### Band gap and electron affinity of films with (11-20) faces

The table below covers 16 films with (11-20) faces. The band gap and electron affinity in it were calculated with HSE06, using the unnamed plane-wave code.

| crystal | crystal structure | film | band gap (eV) | electron affinity (eV) |
|---|---|---|---|---|
| ZnInAsSe(11-20) | R3m | 8.3 Å | 2.0 | 3.8 |
| ZnTe(11-20) | P6_422 | 9.2 Å | 1.3 | 3.9 |
| SrMg2As2(11-20) | P-3m1 | 17.6 Å | 2.0 | 2.7 |
| In4AsP3(11-20) | P3m1 | 10.5 Å | 1.8 | 3.8 |
| ZnAlPS(11-20) | R3m | 5.7 Å | 1.9 | 4.2 |
| Pb5Te3Se2(11-20) | R-3m | 8.9 Å | 1.5 | 3.6 |
| BaMg2As2(11-20) | P-3m1 | 6.7 Å | 1.3 | 2.9 |
| CoAs2O6(11-20) | P-31m | 4.8 Å | 3.5 | 5.1 |
| CsIBr2(11-20) | R-3m | 12.8 Å | 3.0 | 3.6 |
| BaAgP(11-20) | P6_3/mmc | 11.1 Å | 0.8 | 2.8 |
| ZnSe(11-20) | R3m | 10.0 Å | 2.9 | 3.5 |
| MgZn2P2(11-20) | P-3m1 | 7.8 Å | 1.6 | 3.4 |
| SrTa2O6(11-20) | P-31m | 5.3 Å | 6.0 | 1.7 |
| ScInSe2(11-20) | R3m | 9.6 Å | 1.4 | 3.6 |
| CaCu2S2(11-20) | P-3m1 | 3.8 Å | 2.4 | 2.3 |
| Al2Ga3SbP4(11-20) | R3m | 3.9 Å | 2.5 | 3.5 |

Band gap and electron affinity don't seem to be connected in any clear way for these crystals. The band gap spans from 0.8 eV for BaAgP(11-20) up to 6.0 eV for SrTa2O6(11-20).